Calculated maximum shift of a host atom and defect formation energy for point defects in crystals that contain sulfur

What you see in the table are the maximum shift of a host atom and defect formation energy of 12 point defects in crystals that contain sulfur, calculated with SevenNet-l3i5 using SevenNet.

```json
[
  {"crystal": "MnS", "crystal structure": "R-3m", "defect": "Mn vacancy, cell of 27 atoms", "max. shift of a host atom (Å)": 0.1, "defect formation energy (eV)": 0.020},
  {"crystal": "Nb4VS8", "crystal structure": "P6_3/mmc", "defect": "S interstitial, cell of 27 atoms", "max. shift of a host atom (Å)": 0.4, "defect formation energy (eV)": 2.285},
  {"crystal": "Cd3TeS2", "crystal structure": "P3m1", "defect": "O interstitial, −3% biaxial strain in the (0001) plane, cell of 25 atoms", "max. shift of a host atom (Å)": 0.6, "defect formation energy (eV)": 0.580},
  {"crystal": "WSeS", "crystal structure": "–", "defect": "S-on-Se antisite, sheet, cell of 36 atoms", "max. shift of a host atom (Å)": 0.0, "defect formation energy (eV)": -0.400},
  {"crystal": "KBiS2", "crystal structure": "R-3m", "defect": "Bi vacancy, cell of 27 atoms", "max. shift of a host atom (Å)": 0.3, "defect formation energy (eV)": 3.184},
  {"crystal": "Ba2CuHgS4", "crystal structure": "P4/mmm", "defect": "Hg vacancy, cell of 31 atoms", "max. shift of a host atom (Å)": 0.7, "defect formation energy (eV)": 1.019},
  {"crystal": "Mo3Te2S4", "crystal structure": "–", "defect": "S vacancy (site 3 of 4), sheet, cell of 26 atoms", "max. shift of a host atom (Å)": 0.1, "defect formation energy (eV)": 2.814},
  {"crystal": "Sb2Te2S", "crystal structure": "–", "defect": "Sb vacancy (6-fold site), sheet, cell of 34 atoms", "max. shift of a host atom (Å)": 0.4, "defect formation energy (eV)": 0.597},
  {"crystal": "Zn3Cd2SeS4", "crystal structure": "R3m", "defect": "Se interstitial, cell of 41 atoms", "max. shift of a host atom (Å)": 1.2, "defect formation energy (eV)": 1.607},
  {"crystal": "ZnS", "crystal structure": "zinc blende", "defect": "Zn interstitial, cell of 33 atoms", "max. shift of a host atom (Å)": 0.1, "defect formation energy (eV)": 2.530},
  {"crystal": "ReTeS", "crystal structure": "F-43m", "defect": "S-on-Te antisite, cell of 24 atoms", "max. shift of a host atom (Å)": 0.1, "defect formation energy (eV)": -0.182},
  {"crystal": "CaSO4", "crystal structure": "F-43m", "defect": "S vacancy, cell of 23 atoms", "max. shift of a host atom (Å)": 0.2, "defect formation energy (eV)": 14.080}
]
```

The defect formation energy is highest for the S vacancy in CaSO4 (14.080 eV) and lowest for the S-on-Se antisite in WSeS (−0.400 eV). In this table there is no clear connection between the defect formation energy and the maximum shift of a host atom.

All defects here are neutral. Their energies assume that atoms are exchanged with the pure elements.